**Volume per atom and density of crystals of space group I-4m2**

The table lists the volume per atom and density of 11 crystals of space group I-4m2, calculated with PBE in CP2K 2026.2. The column for mean atomic mass is derived from the formula alone. Because PBE usually overestimates volumes slightly, the resulting densities are slightly too low.

```
crystal       volume per atom (Å³)  density (g/cm³)  mean atomic mass (u)
Ga2InN3                      13.27              6.2                  49.4
Zn3Cd2O5                     14.12              5.9                  50.1
YTaO4                        14.84              6.2                  55.6
Si2Pb                        26.63              5.5                  87.8
GeSb2Se4                     27.07              5.5                  90.3
ScGeSbTe2Se2                 28.81              5.4                  93.2
MnCdTeSe                     31.05              5.0                  93.5
PbBi2Te2S2                   31.95              7.0                 134.9
GeSb2Te4                     33.02              5.9                 118.1
GaIn2Sb3                     34.72              5.3                 110.8
PbBi2Te4                     37.60              7.2                 162.2
```

The highest density belongs to PbBi2Te4, the lowest to MnCdTeSe. The mean atomic mass does not follow the density in any clear way here. Mean density: 6.6 g/cm³ for the 3 crystals that contain lead, 5.7 g/cm³ for the rest.